For 14 point defects in crystals that contain oxygen, the maximum atomic spin moment and maximum gap near the Fermi level were calculated with HSE06@PBE in GPAW 26.7.0, and the results are collected below. The geometries were taken from an earlier relaxation with r2SCAN, a method different from the one used here.

| crystal | crystal structure | defect | max. spin moment of an atom (μB) | max. gap near the Fermi level (eV) |
|---|---|---|---|---|
| Na4SeSO8 | F222 | Cl-doped, cell of 28 atoms | 0.14 | 3.230 |
| Cd2SiGeO6 | R3 | Cd-on-Ge antisite, cell of 40 atoms | 0.20 | 2.118 |
| CO2 | P4_12_12 | 12.5% Sb | 0.22 | 3.181 |
| YAlO3 | R32 | Ge-doped, cell of 40 atoms | 0.23 | 2.530 |
| Rb3NbO8 | I-42m | N-doped, cell of 24 atoms | 0.25 | 3.232 |
| SiGeO4 | Cm | 25% B | 0.26 | 4.652 |
| In2O3 | R-3c | 16.7% N | 0.28 | 1.591 |
| Na3SbO4 | P2/c | 12.5% N | 0.29 | 2.430 |
| AlBO3 | R-3c | Si-doped, cell of 40 atoms | 0.32 | 4.976 |
| Ga2O3 | Ia-3 | Ga vacancy (site 1 of 2), cell of 39 atoms | 0.37 | 2.277 |
| HfGeO4 | I4_1/a | Ge vacancy, cell of 23 atoms | 0.45 | 3.414 |
| SnO2 | I-42d | Sn vacancy, cell of 23 atoms | 0.60 | 2.482 |
| LuYTa2O8 | C2 | Mo-doped, cell of 24 atoms | 0.76 | 2.655 |
| MoPO5 | P4/n | 5% N | 0.81 | 1.756 |

Knowing the maximum gap near the Fermi level of one of these crystals tells us little about its maximum atomic spin moment. The largest maximum atomic spin moment belongs to MoPO5 with 5% N (0.81 μB) and the smallest to Cl-doped Na4SeSO8 (0.14 μB).